## Crystals of space group R-3m: c-axis product of resistivity and mean free path, basal-plane Drude plasma energy and Young's modulus

Below are c-axis product of resistivity and mean free path, basal-plane Drude plasma energy and Young's modulus of 8 crystals of space group R-3m. None of the values is measured. They were computed in VASP 6.6.1 with PBEsol.

```
crystal	c-axis product of resistivity and mean free path (×10⁻¹⁶ Ω m²)	basal-plane Drude plasma energy (eV)	Young's modulus (GPa)
Sr2N	176.820	3.0	29
Nb2AlN	32.643	3.9	90
Sc2AsO	16.229	4.0	171
Hf2AlN	15.482	4.3	239
LaZrN2	12.723	5.5	305
LuZrN2	10.712	6.4	408
ZrHfN2	8.399	8.4	415
TiTaC2	9.084	6.1	530
```

The c-axis product of resistivity and mean free path and the Young's modulus tend to move in opposite directions. Crystals with a larger c-axis product of resistivity and mean free path mostly have a lower Young's modulus. TiTaC2 and ZrHfN2 form an exception. TiTaC2 has a larger c-axis product of resistivity and mean free path (9.084 ×10⁻¹⁶ Ω m² against 8.399 ×10⁻¹⁶ Ω m²). Its Young's modulus is higher all the same (530 GPa against 415 GPa).